The table below lists the lattice parameter a, band gap and density of 6 crystals of space group Pmm2 that contain arsenic, calculated with MS2 in VASP 6.6.1. The mean atomic mass requires no calculation of the kind reported here, since it is fixed by the chemical formula.

| crystal | mean atomic mass (u) | a (Å) | band gap (eV) | density (g/cm³) |
|---|---|---|---|---|
| Al3InAsP3 | 45.5 | 3.9700 | 1.7 | 3.396 |
| AlGaSbAs | 73.3 | 4.1650 | 0.5 | 4.729 |
| In7BAs8 | 88.4 | 4.1923 | 0.0 | 5.597 |
| GaInSbAs | 95.3 | 4.2698 | 0.0 | 5.594 |
| AlIn7As8 | 89.4 | 4.2703 | 0.2 | 5.389 |
| GaIn7As8 | 92.1 | 4.2731 | 0.0 | 5.537 |

The largest lattice parameter a in the table belongs to GaIn7As8, with 4.2731 Å. At the other end of the range lies Al3InAsP3, with 3.9700 Å. In the majority of cases, the crystals of larger lattice parameter a are also those of higher mean atomic mass.

AlIn7As8 and GaInSbAs go against this tendency. AlIn7As8 has the larger lattice parameter a of the two (4.2703 Å against 4.2698 Å). Yet its mean atomic mass is lower: 89.4 u against 95.3 u. Of the crystals in the table, 3 contain aluminium. Their lattice parameter a averages 4.1351 Å, against 4.2451 Å for the others.